**Calculated change in volume per atom, substitution energy and distance to the site's neighbours of indium-doped crystals**

Below are PET-OMat-S values of change in volume per atom, substitution energy and distance to the site's neighbours for 10 indium-doped crystals, all calculated with UPET.

```
crystal   crystal structure                      defect  change in volume (%)  substitution energy (eV)  mean distance to neighbours (Å)
MgTiO3                  R3c  In-doped, cell of 40 atoms                  2.65                      6.17                           2.1038
SiC                  P6_3mc  In-doped, cell of 32 atoms                  3.31                      4.26                           2.1240
HfSnO4              P-42_1m  In-doped, cell of 24 atoms                  1.35                      7.64                           2.1751
ScAlO3                  R32  In-doped, cell of 40 atoms                  2.59                      3.76                           2.1794
Sr2NCl                 R-3m  In-doped, cell of 28 atoms                 -0.83                      1.90                           2.2984
MgHg4S5                 R3m  In-doped, cell of 30 atoms                  0.11                     -1.02                           2.5204
AlGa4As5                R3m  In-doped, cell of 30 atoms                  1.51                      0.32                           2.6340
AlGa5As6               P3m1  In-doped, cell of 36 atoms                  1.26                      0.31                           2.6344
Cu2AgSn               P-6m2  In-doped, cell of 32 atoms                  0.05                      0.09                           2.7186
HfTe2                 Fd-3m  In-doped, cell of 48 atoms                  0.91                      2.12                           3.0136
```

Across the table, a higher substitution energy generally occurs with a smaller distance to the site's neighbours. In-doped HfTe2 runs against this trend: its substitution energy is higher than that of In-doped MgHg4S5 (2.12 eV against -1.02 eV), yet its distance to the site's neighbours is larger (3.0136 Å against 2.5204 Å). The mean distance to the site's neighbours is 2.1528 Å among the 3 crystals that contain oxygen and 2.5633 Å among the rest.